**Computed band gap and ionisation energy for films with (11-20) faces**

The table lists the band gap and ionisation energy of 10 films with (11-20) faces, calculated with PBE in VASP.

| crystal | crystal structure | film | band gap (eV) | ionisation energy (eV) |
|---|---|---|---|---|
| CsMgCl3(11-20) | – | 7 Å, Cl at the surface | 4.74 | 6.766 |
| NaYbS2(11-20) | R-3m | 3.9 Å | 3.05 | 5.778 |
| Mg2SeS(11-20) | P3m1 | 10.3 Å | 2.93 | 6.221 |
| AlN(11-20) | P6_3/mmc | 9.9 Å | 1.98 | 4.678 |
| MgZn2O3(11-20) | P3m1 | 4.9 Å | 1.91 | 5.652 |
| Al3SbAsP(11-20) | P3m1 | 4.1 Å | 1.86 | 5.554 |
| In2AsP(11-20) | R3m | 8.6 Å | 0.99 | 5.068 |
| AlGaCu2O4(11-20) | P-3m1 | 5.9 Å | 0.98 | 4.885 |
| Sn3TeSe2(11-20) | P-3m1 | 8.7 Å | 0.76 | 4.630 |
| ZnGeN2(11-20) | P3m1 | 4.8 Å | 0.46 | 5.612 |

Across the table, ionisation energy and band gap largely rise together. Compare ZnGeN2(11-20) and AlN(11-20): ionisation energy 5.612 eV and 4.678 eV, band gap 0.46 eV and 1.98 eV. Despite the higher ionisation energy, ZnGeN2(11-20) has the smaller band gap. Splitting the table into the 3 crystals that contain magnesium and the rest gives mean ionisation energies of 6.213 eV and 5.172 eV.